A table of formation energy, shear modulus and elastic constant C33 for crystals of space group P3m1 that contain carbon

The table below lists the formation energy, shear modulus and elastic constant C33 of 7 crystals of space group P3m1 that contain carbon, all calculated with PBE in the unnamed code.

```
crystal    formation energy (eV/atom)  shear modulus (GPa)  C33 (GPa)
Ge2Pb3C                        0.7718                   18         81
Si3PbC4                        0.3647                  127        429
Si3Ge2C                        0.3333                   56        232
MoSiC2                         0.2472                  102        440
In2CO                         −0.0707                   34        121
TiSi5C6                       −0.2122                   98        469
NbMo3C2N2                     −0.3774                  220        742
```

- The formation energy ranges from −0.3774 eV/atom for NbMo3C2N2 up to 0.7718 eV/atom for Ge2Pb3C.
- Broadly speaking, the crystals with a higher elastic constant C33 are those with a lower formation energy, though the link is a tendency rather than a rule.
- One exception is Si3PbC4 compared with In2CO. Its elastic constant C33 of 429 GPa exceeds the 121 GPa of In2CO, while its formation energy of 0.3647 eV/atom is higher than the −0.0707 eV/atom of In2CO.